# Crystals that contain manganese compared by band gap and maximum atomic spin moment

The table below lists the calculated band gap and maximum atomic spin moment of 7 crystals that contain manganese. All values were obtained with PBE+U in VASP 6.6.1. Structural relaxation had been done separately, with PBEsol, prior to the calculations reported here.

| crystal | structure | band gap (eV) | max. spin moment of an atom (μB) |
|---|---|---|---|
| SrCaTiMnO6 | Pmmm | 0.000 | 2.943 |
| LiMn2O4 | Imma | 0.000 | 3.768 |
| MnCdTe2 | Cm | 1.528 | 4.516 |
| Mn2SeO | R-3m | 0.000 | 4.538 |
| MnO | R-3m | 2.001 | 4.547 |
| MnF2 | rutile | 3.758 | 4.682 |
| MnNiF4 | Cmmm | 3.337 | 4.686 |

Crystals that contain oxygen, of which there are 4, show a mean band gap of 0.500 eV, while the other crystals average 2.874 eV. When the crystals are compared pairwise, the one with the larger band gap mostly has the larger maximum atomic spin moment too. Not every pair follows the rule. For MnCdTe2 the band gap is 1.528 eV and for Mn2SeO it is 0.000 eV, yet the maximum atomic spin moment of MnCdTe2 (4.516 μB) is smaller than that of Mn2SeO (4.538 μB).